## Data set on crystals of 5 elements, with density of states near the Fermi level, mean nearest-neighbour distance and density

This entry records density of states near the Fermi level, mean nearest-neighbour distance and density of 6 crystals of 5 elements. The values were calculated with LDA, using SIESTA 5.4.2.

```
crystal               DOS within 0.2 eV of the Fermi level (states/eV per atom)  mean nearest-neighbour distance (Å)  density (g/cm³)
InCu2Pd2SnBi2 (P3m1)                                                      0.347                                 2.64           10.345
BaZrNbPbO6 (P4mm)                                                         0.250                                 2.19            7.597
KCaNbWO6 (F-43m)                                                          0.220                                 2.11            6.220
BaSrZrNbO6 (P4mm)                                                         0.201                                 2.19            6.196
ZnCu2PbSe2S2 (Fmm2)                                                       0.279                                 2.34            5.968
TiNbVMoSi4 (Pmm2)                                                         0.525                                 2.54            5.860
```

A tendency showed between density of states near the Fermi level and mean nearest-neighbour distance: the two mostly rose together. Against this tendency, KCaNbWO6 had a higher density of states near the Fermi level than BaSrZrNbO6 (0.220 states/eV per atom and 0.201 states/eV per atom) but a smaller mean nearest-neighbour distance (2.11 Å and 2.19 Å). At the top of the range in mean nearest-neighbour distance stood InCu2Pd2SnBi2 with 2.64 Å, and at the bottom KCaNbWO6 with 2.11 Å.